Calculations with PBE in VASP yield the mean nearest-neighbour distance, minimum direct gap and density of the 9 crystals of space group P4_2/mnm in the table.

| crystal | mean nearest-neighbour distance (Å) | minimum direct gap (eV) | density (g/cm³) |
|---|---|---|---|
| ZrO2 | 2.12 | 3.565 | 5.21 |
| ZnF2 | 2.07 | 3.440 | 4.67 |
| BeSe | 2.22 | 3.416 | 4.01 |
| CaTa2O6 | 2.04 | 2.606 | 7.11 |
| MgNb2O6 | 2.00 | 2.207 | 4.84 |
| NiF2 | 2.02 | 1.382 | 4.67 |
| Ga3Fe | 2.38 | 0.662 | 6.83 |
| In3Ru | 2.70 | 0.599 | 7.99 |
| FeF2 | 2.00 | 0.379 | 4.17 |

The values of minimum direct gap and density in the table appear unrelated. Averaged over the 3 crystals that contain oxygen, the minimum direct gap is 2.793 eV, against 1.646 eV for the rest.